**Gap between filled and empty levels and maximum shift of a host atom of point defects in crystals that contain lead**

The table below lists the gap between filled and empty levels and maximum shift of a host atom of 8 point defects in crystals that contain lead, all calculated with PBE in Quantum ESPRESSO.

| crystal | crystal structure | defect | gap between filled and empty levels (eV) | max. shift of a host atom (Å) |
|---|---|---|---|---|
| ZrTi2Pb3O9 | Cmm2 | Ti vacancy, cell of 29 atoms | 0.747 | 1.1 |
| MgPbTeSe | R3m | Se vacancy, cell of 27 atoms | 0.669 | 0.4 |
| BaHf2PbO6 | Pmm2 | Ba interstitial, cell of 31 atoms | 0.356 | 3.2 |
| ZrTiPb2O6 | P4mm | Ti interstitial, cell of 31 atoms | 0.017 | 1.5 |
| PbSe | rock salt | H interstitial, cell of 33 atoms | 0.000 | 0.3 |
| Au2Pb | cubic Laves | Au vacancy, cell of 23 atoms | 0.000 | 0.1 |
| PbS | rock salt | Pb vacancy, cell of 31 atoms | 0.000 | 0.1 |
| PbTe | rock salt | F interstitial, cell of 33 atoms | 0.000 | 0.3 |

There is a rough trend. A larger maximum shift of a host atom usually comes with a larger gap between filled and empty levels. The Ba interstitial in BaHf2PbO6 and the Ti vacancy in ZrTi2Pb3O9 go against this. The Ba interstitial in BaHf2PbO6 has the larger maximum shift of a host atom of the two (3.2 Å against 1.1 Å), yet its gap between filled and empty levels is smaller: 0.356 eV against 0.747 eV.